### Table of volume per atom and density for crystals of two elements

The table lists volume per atom and density for 8 crystals of two elements, calculated with PBE in VASP. The column of mean atomic mass was taken from the formulas, not computed.

| crystal | volume per atom (Å³) | mean atomic mass (u) | density (g/cm³) |
|---|---|---|---|
| BeAl7 (P-43m) | 25.1 | 24.7 | 1.6 |
| BeS5 (P6/mmm) | 18.9 | 28.2 | 2.5 |
| Li3Hg (Fm-3m) | 17.4 | 55.4 | 5.3 |
| Pr4Hg (Pm-3m) | 41.1 | 152.8 | 6.2 |
| TeO (Cmcm) | 18.8 | 71.8 | 6.4 |
| Tl2Se (antifluorite) | 36.1 | 162.6 | 7.5 |
| V3I (Cu3Au type) | 15.3 | 69.9 | 7.6 |
| AlRu5 (P-62m) | 13.9 | 88.7 | 10.6 |

A higher density tends to go with a higher mean atomic mass in this set. Compare V3I with Pr4Hg: density 7.6 g/cm³ and 6.2 g/cm³, mean atomic mass 69.9 u and 152.8 u. Here the higher density comes with the lower mean atomic mass.

Density is mean atomic mass divided by volume per atom. For Pr4Hg the atoms are heavier than for V3I, but the volume per atom is 41.1 Å³ against 15.3 Å³. The larger volume is why Pr4Hg ends up less dense. AlRu5 has the highest density in the table, 10.6 g/cm³, and BeAl7 the lowest, 1.6 g/cm³. Similar density does not mean similar mean atomic mass: Tl2Se and V3I have 7.5 g/cm³ and 7.6 g/cm³, yet 162.6 u and 69.9 u.